## Calculated band gap, lattice parameter a and density of crystals of space group I4/mcm that contain palladium

Using PBE as implemented in GPAW, the band gap, lattice parameter a and density were calculated for 6 crystals of space group I4/mcm that contain palladium. The results are shown below.

| crystal | band gap (eV) | a (Å) | density (g/cm³) |
|---|---|---|---|
| HfPdGe2 | 0.000 | 6.027 | 10.41 |
| PdPb2 | 0.000 | 7.003 | 11.89 |
| BaPdF4 | 1.292 | 6.276 | 4.89 |
| PdPbF4 | 0.891 | 5.992 | 6.60 |
| Ga2Pd | 0.000 | 6.061 | 8.05 |
| SrPdF4 | 1.106 | 5.931 | 4.72 |

Crystals with a higher density mostly have a smaller band gap. Not every pair follows this. Although BaPdF4 has a higher density than SrPdF4 (4.89 g/cm³ against 4.72 g/cm³), its band gap is larger (1.292 eV against 1.106 eV). Averaged over the 3 crystals that contain fluorine, the band gap is 1.096 eV, against 0.000 eV for the remaining crystals.